**Density of states near the Fermi level and mean nearest-neighbour distance of films that contain scandium**

Using GPAW with PBEsol, we computed the density of states near the Fermi level and mean nearest-neighbour distance of 10 films that contain scandium. The results are listed in the table.

```
crystal             crystal structure                    film  DOS within 0.2 eV of the Fermi level (states/eV per atom)  mean nearest-neighbour distance (Å)
LiSc(110)                      P4/mmm                  12.5 Å                                                        1.4                                 2.94
YSc2Cu3(110)                        –  7 Å, Sc at the surface                                                        1.1                                 2.77
ScNbSiGe(010)                  Pmc2_1                  10.4 Å                                                        0.7                                 2.56
ScS(110)                            –  9 Å, Sc at the surface                                                        0.7                                 2.51
ScGe(010)                        Cmcm                  10.0 Å                                                        0.5                                 2.70
ScSn2S3(001)                        –  8 Å, Sn at the surface                                                        0.4                                 2.64
Sc5In5Sb4N6(11-20)                  –  8 Å, Sb at the surface                                                        0.3                                 2.33
ScAgGe(10-10)                   P-62m                  19.7 Å                                                        0.3                                 2.67
ScP(110)                    rock salt                   7.4 Å                                                        0.2                                 2.55
ScN(110)                    rock salt                   7.9 Å                                                        0.1                                 2.14
```

LiSc(110) came out with the highest density of states near the Fermi level, 1.4 states/eV per atom, and ScN(110) with the lowest density of states near the Fermi level, 0.1 states/eV per atom. Crystals with a larger mean nearest-neighbour distance tended to have a higher density of states near the Fermi level as well. An exception to this was ScAgGe(10-10): its mean nearest-neighbour distance (2.67 Å) was larger than that of ScS(110) (2.51 Å), but its density of states near the Fermi level (0.3 states/eV per atom) was lower than that of ScS(110) (0.7 states/eV per atom).